I calculated the formation energy and lattice parameter c for 8 crystals of space group Pmm2 with SCAN, using VASP 6.6.1, and list the results below.

```
crystal	formation energy (eV/atom)	c (Å)
KLaZr2O6	-3.58	4.14
TiVN2	-1.45	4.87
NbMoCN	-0.63	5.09
TaNb3N4	-1.26	5.12
ZrTiTa2N4	-1.54	5.21
Si2Ge3Sn2C	0.28	5.56
GeSn2C	0.66	6.05
GaInSbAs	-0.21	6.14
```

On the whole, the lattice parameter c rises with the formation energy, though not for every pair. The tendency does not hold for NbMoCN and ZrTiTa2N4. Although NbMoCN has the higher formation energy, -0.63 eV/atom compared with -1.54 eV/atom, its lattice parameter c of 5.09 Å is smaller than the 5.21 Å of ZrTiTa2N4. I find a mean formation energy of 0.10 eV/atom for the 3 crystals that contain carbon and of -1.61 eV/atom for the remainder.